**Crystals of space group I4/mmm compared by electron mean free path at 300 K, c-axis product of resistivity and mean free path, c-axis phonon-limited resistivity at 300 K and Fermi velocity**

The electron mean free path at 300 K, c-axis product of resistivity and mean free path, c-axis phonon-limited resistivity at 300 K and Fermi velocity listed here for 9 crystals of space group I4/mmm are calculated values (PBEsol, the unnamed code).

| crystal | electron mean free path at 300 K (nm) | c-axis product of resistivity and mean free path (×10⁻¹⁶ Ω m²) | c-axis phonon-limited resistivity at 300 K (μΩ cm) | mean Fermi velocity (×10⁵ m/s) |
|---|---|---|---|---|
| NiCu2 | 25.86 | 8.4 | 3.00 | 4.4 |
| InNi2Cu | 23.10 | 6.5 | 2.85 | 6.5 |
| TaNi3 | 14.71 | 15.9 | 12.40 | 4.4 |
| Ni3Sn | 13.59 | 6.0 | 4.78 | 4.0 |
| MoGe2 | 12.90 | 22.1 | 19.55 | 4.0 |
| VSi2 | 11.35 | 13.3 | 12.44 | 5.1 |
| TiMo2 | 9.71 | 14.4 | 15.74 | 5.0 |
| Pt3Mo | 6.76 | 14.0 | 21.53 | 4.3 |
| CuRuW2 | 3.35 | 13.2 | 96.26 | 3.4 |

On the whole, the c-axis phonon-limited resistivity at 300 K is lower for crystals whose electron mean free path at 300 K is longer. An exception: NiCu2 has a longer electron mean free path at 300 K than InNi2Cu (25.86 nm against 23.10 nm), yet its c-axis phonon-limited resistivity at 300 K is higher (3.00 μΩ cm against 2.85 μΩ cm).